### A table of substitution energy and distance to the site's neighbours for point defects in crystals that contain arsenic

Every value in the table below is a calculated one: UPET was used with PET-OMat-S to obtain the substitution energy and distance to the site's neighbours of 13 point defects in crystals that contain arsenic.

```json
[
  {"crystal": "Al7As5P2", "crystal structure": "R3m", "defect": "Sn-doped, cell of 42 atoms", "substitution energy (eV)": 2.377, "mean distance to neighbours (Å)": 2.62},
  {"crystal": "Al2Ga4As3P3", "crystal structure": "P3m1", "defect": "Ge-doped, cell of 36 atoms", "substitution energy (eV)": 1.470, "mean distance to neighbours (Å)": 2.45},
  {"crystal": "Al2InAs3", "crystal structure": "P3m1", "defect": "Si-doped, cell of 24 atoms", "substitution energy (eV)": 1.454, "mean distance to neighbours (Å)": 2.47},
  {"crystal": "AlGa3As2P2", "crystal structure": "Cm", "defect": "Ge-doped, cell of 32 atoms", "substitution energy (eV)": 0.981, "mean distance to neighbours (Å)": 2.46},
  {"crystal": "AlGa3In2As6", "crystal structure": "Pm", "defect": "Ge-doped, cell of 24 atoms", "substitution energy (eV)": 0.932, "mean distance to neighbours (Å)": 2.52},
  {"crystal": "In2SbAs", "crystal structure": "P3m1", "defect": "Sn-doped, cell of 36 atoms", "substitution energy (eV)": 0.699, "mean distance to neighbours (Å)": 2.82},
  {"crystal": "Rh2As", "crystal structure": "antifluorite", "defect": "Sb-doped, cell of 24 atoms", "substitution energy (eV)": 0.596, "mean distance to neighbours (Å)": 2.59},
  {"crystal": "Al4As3P", "crystal structure": "R3m", "defect": "Ga-doped, +3% biaxial strain in the (0001) plane, cell of 32 atoms", "substitution energy (eV)": 0.388, "mean distance to neighbours (Å)": 2.49},
  {"crystal": "AlGa5As6", "crystal structure": "P3m1", "defect": "Zn-doped, cell of 48 atoms", "substitution energy (eV)": 0.380, "mean distance to neighbours (Å)": 2.46},
  {"crystal": "NaLiSn4As4", "crystal structure": "P2/m", "defect": "Sb-doped, cell of 30 atoms", "substitution energy (eV)": 0.110, "mean distance to neighbours (Å)": 2.71},
  {"crystal": "BaMn2As2", "crystal structure": "I4/mmm", "defect": "Sr-doped, cell of 25 atoms", "substitution energy (eV)": 0.086, "mean distance to neighbours (Å)": 3.65},
  {"crystal": "GaInAsP", "crystal structure": "P3m1", "defect": "Zn-doped, cell of 32 atoms", "substitution energy (eV)": 0.009, "mean distance to neighbours (Å)": 2.44},
  {"crystal": "Al3GaIn3As7", "crystal structure": "R3m", "defect": "S-doped, cell of 42 atoms", "substitution energy (eV)": -0.110, "mean distance to neighbours (Å)": 2.56}
]
```

If you compare the distance to the site's neighbours with the substitution energy crystal by crystal, no clear trend appears. All defects considered here are neutral, and their energies refer to atoms exchanged with the pure elements.